This table gives calculated values of the band gap, density and volume per atom for 7 crystals of space group Cm. The calculations were carried out with LDA in the unnamed plane-wave code. While the other quantities were calculated, the mean atomic mass is obtained simply from the formula. Band gaps from LDA tend to be smaller than measured band gaps. As a rule, LDA slightly underestimates volumes, so the densities it gives are slightly too high.

```
crystal  band gap (eV)  mean atomic mass (u)  density (g/cm³)  volume per atom (Å³)
Al3InN4            2.4                  31.5              4.6                  11.3
Ga2AsN             0.0                  57.1              6.0                  15.8
C                  4.1                  12.0              3.6                   5.5
ScAl3N4            3.8                  22.7              3.4                  11.1
Zn7BeO8            1.2                  37.2              5.8                  10.6
BN                 1.4                  12.4              2.4                   8.6
YAl7N8             3.4                  24.4              3.7                  11.0
```

As a rule, though not without exceptions, the crystals whose volume per atom is larger are also those whose mean atomic mass is higher. A case that does not fit is that of ScAl3N4 and Zn7BeO8. The volume per atom is 11.1 Å³ for ScAl3N4 and 10.6 Å³ for Zn7BeO8, and the mean atomic mass is 22.7 u and 37.2 u, so the crystal with the larger volume per atom here has the lower mean atomic mass. Of all the entries, C shows the smallest volume per atom and Ga2AsN the largest, with values of 5.5 Å³ and 15.8 Å³ respectively.